Computed maximum atomic spin moment and maximum gap near the Fermi level for point defects in crystals that contain aluminium

Using WC in SIESTA 5.4.2, maximum atomic spin moment and maximum gap near the Fermi level were calculated for 14 point defects in crystals that contain aluminium, and the table gives the results. All structures come from an earlier relaxation with r2SCAN, a different method.

| crystal | crystal structure | defect | max. spin moment of an atom (μB) | max. gap near the Fermi level (eV) |
|---|---|---|---|---|
| Al2AsP | P-4m2 | As vacancy, cell of 31 atoms | 0.13 | 0.5 |
| Sc4AlN5 | I4/m | Sc vacancy, cell of 29 atoms | 0.30 | 0.6 |
| LaYAl2O6 | Imm2 | Y vacancy, cell of 39 atoms | 0.37 | 4.1 |
| AlCuO2 | P6_3/mmc | P-doped, cell of 32 atoms | 0.42 | 1.1 |
| Al2CO | P-6m2 | Al vacancy (next to 3 C and 2 O), cell of 31 atoms | 0.21 | 0.9 |
| ScAlO3 | R32 | Al vacancy, cell of 39 atoms | 0.57 | 4.0 |
| GaAlN2 | Cm | C-doped, cell of 24 atoms | 0.52 | 2.2 |
| ScAl3O6 | R3 | 8.33% N | 0.73 | 3.3 |
| Al4CdP4Se | R3m | Al vacancy (site 4 of 4), cell of 39 atoms | 0.25 | 0.7 |
| LaAlO3 | R-3c | Ti-doped, cell of 40 atoms | 0.92 | 2.5 |
| Al2O3 | R3m | Zn-doped, cell of 35 atoms | 0.11 | 4.1 |
| Al4AsP3 | Pm | Al-on-P antisite (site 1 of 3), cell of 32 atoms | 0.58 | 0.7 |
| Al3GaO6 | Cm | N-doped, cell of 40 atoms | 0.57 | 3.0 |
| YAlO3 | R32 | Hf-doped, cell of 40 atoms | 0.41 | 3.7 |

The maximum atomic spin moment does not follow the maximum gap near the Fermi level in any clear way across these crystals. The 3 crystals that contain phosphorus have a mean maximum gap near the Fermi level of 0.6 eV, the others one of 2.7 eV.